Screening crystals that contain oxygen by band gaps

Here we give the band gaps for 10 crystals that contain oxygen. These are calculated values, obtained with HSEsol in the unnamed code. The structures were not relaxed with the method used for these calculations. They come from an earlier relaxation with PBEsol. Mean atomic masses were not computed in this study but derived from the formulas.

```
crystal                    mean atomic mass (u)  band gap (eV)
In2O3 (Ia-3)                                 56          2.482
Ba2ScNbO6 (P4/mmm)                           51          1.761
SrSnO3 (cubic perovskite)                    51          3.059
LiLaNb2O7 (I-4m2)                            40          3.024
SrCaTi2O6 (Fm-3m)                            32          3.329
LaTiO3 (P3m1)                                47          0.000
Cs2O (Pnnm)                                  94          2.053
Ba2SmCu3O7 (Pmmm)                            56          0.000
NbSbO4 (Cmmm)                                46          1.106
VTlO3 (Pbcm)                                 61          3.919
```

Across the table, the band gap does not follow the mean atomic mass in any obvious way. Some of the crystals considered here exist only on paper, and calculations like these do not show which of them can be made.